## Band gaps across crystals that contain indium

We ran B3LYP in VASP 6.6.1 on 8 crystals that contain indium. What came out is the band gaps you see in the table. We didn't relax the structures in this step. They'd been relaxed with PBEsol before. The mean atomic mass is just the formula, worked out. No calculation needed.

```
crystal	structure	band gap (eV)	mean atomic mass (u)
Ga2InCu3O6	C2/m	2.5	45
ScAl3In2N6	P31m	3.8	37
In3AgSb2Te2	P-4m2	0.8	119
ScGaInN3	P3m1	3.2	45
Al4In4SbAs3P4	Cm	1.8	65
YInH6O6	P-6	5.1	22
In3P2N	P3m1	0.4	70
AlGaIn2Sb4	Pmm2	1.1	102
```

Now compare the band gap with the mean atomic mass. A larger band gap mostly comes with a lower mean atomic mass. Here's an exception. The band gap of In3AgSb2Te2, 0.8 eV, is larger than the 0.4 eV of In3P2N. Even so, the mean atomic mass of In3AgSb2Te2 is higher: 119 u, where In3P2N has 70 u.